I ran PET-OMat-S calculations in UPET on 10 point defects in crystals that contain oxygen, and the table below collects their change in volume per atom, distance to the site's neighbours and substitution energy.

| crystal | crystal structure | defect | change in volume (%) | mean distance to neighbours (Å) | substitution energy (eV) |
|---|---|---|---|---|---|
| Mg2Zn5O7 | R3m | Al-doped, cell of 42 atoms | -0.19 | 1.818 | -2.7 |
| MgZnO2 | P3m1 | Al-doped, cell of 32 atoms | -0.17 | 1.822 | -2.4 |
| BaBiO3 | R-3 | Sn-doped, cell of 30 atoms | -2.44 | 2.118 | -1.6 |
| Ti3Pb2O8 | C2/m | Ga-doped, cell of 26 atoms | -0.37 | 1.871 | 0.2 |
| MgSiO3 | R32 | Al-doped, cell of 40 atoms | 1.72 | 1.941 | 0.2 |
| CdSO4 | Pmn2_1 | Ga-doped, cell of 24 atoms | -0.95 | 2.289 | 1.2 |
| La2Ti2O7 | Fd-3m | Al-doped, cell of 44 atoms | -0.45 | 1.982 | 2.4 |
| BPO4 | I-4 | Ge-doped, cell of 30 atoms | 9.64 | 1.891 | 4.4 |
| CaSO4 | Cmcm | Ag-doped, cell of 48 atoms | 1.25 | 2.613 | 7.6 |
| Zr3HfO8 | Pmm2 | Bi-doped, cell of 24 atoms | 3.13 | 2.231 | 7.9 |

Crystals with a larger distance to the site's neighbours mostly have a higher substitution energy as well, though not in every case. Compare Sn-doped BaBiO3 with Ge-doped BPO4: Sn-doped BaBiO3 has the larger distance to the site's neighbours (2.118 Å versus 1.891 Å), but a substitution energy (-1.6 eV) that is lower than that of Ge-doped BPO4 (4.4 eV). For the 3 entries that contain magnesium, the mean distance to the site's neighbours comes to 1.860 Å. For the others it is 2.142 Å. The largest distance to the site's neighbours in the table belongs to Ag-doped CaSO4, at 2.613 Å, and the smallest to Al-doped Mg2Zn5O7, at 1.818 Å.